The following table gives volume per atom, density of states near the Fermi level and density for 14 crystals that contain bismuth, as calculated by GPAW at the PBE level.

```
crystal       structure  volume per atom (Å³)  DOS within 0.2 eV of the Fermi level (states/eV per atom)  density (g/cm³)
SnPbBiSb            R3m                  34.5                                                       0.52            7.893
Sr2Zr2Bi3Cl3       Amm2                  33.1                                                       0.30            5.475
YBi           rock salt                  31.7                                                       0.15            7.813
GaBi               R-3m                  26.9                                                       0.57            8.601
Mg2Bi             P-6m2                  26.5                                                       0.54            5.382
AuHg2Bi           F-43m                  24.7                                                       0.54           13.585
PtBi          NiAs type                  23.6                                                       0.49           14.225
VMnBi2            P-3m1                  23.0                                                       0.93            9.457
ScInBiN            P3m1                  22.6                                                       0.43            7.022
ZrInCuBi         P4/nmm                  21.3                                                       0.44            9.308
Li2NbBiS6            R3                  21.2                                                       0.62            3.989
Zn6GaBi            R-3m                  18.6                                                       0.33            7.488
Ti4GaBiC2         P-6m2                  14.9                                                       0.48            6.863
GaNi6Bi            Pmm2                  12.8                                                       0.80           10.268
```

Density of states near the Fermi level and volume per atom show no clear relation in this table. For the 4 entries that contain gallium, the mean volume per atom is 18.3 Å³. It is 26.2 Å³ for all other entries.

These calculations do not show whether all of these crystals can be made. Some exist only on paper.